For 8 crystals of space group Pm that contain silicon, the formation energy and mean nearest-neighbour distance were calculated with PBEsol in VASP and are given in the table. Unlike the other columns, the mean atomic mass is not calculated but taken from the formula.

```
crystal      mean atomic mass (u)  formation energy (eV/atom)  mean nearest-neighbour distance (Å)
SiC3N4                         15                       0.118                               1.4869
TiNi2PdSi4                     48                      -0.519                               2.3729
HfTiMo2Si4                     66                      -0.550                               2.5069
HfNiIr2Si4                     92                      -0.575                               2.3833
ZrNb2IrSi4                     73                      -0.611                               2.5152
Ni4PdPt3Si8                    72                      -0.639                               2.3297
Ni3PdPt4Si8                    80                      -0.672                               2.3499
NiPdIr2Si4                     83                      -0.676                               2.3731
```

Among these crystals, the formation energy is highest for SiC3N4 (0.118 eV/atom) and lowest for NiPdIr2Si4 (-0.676 eV/atom). Most crystals with a higher formation energy show a lower mean atomic mass. HfNiIr2Si4 and Ni4PdPt3Si8 are one exception to this tendency: HfNiIr2Si4 has the higher formation energy (-0.575 eV/atom against -0.639 eV/atom), yet its mean atomic mass is higher (92 u against 72 u). For the 5 crystals that contain nickel, the mean formation energy is -0.616 eV/atom, against -0.348 eV/atom for the rest.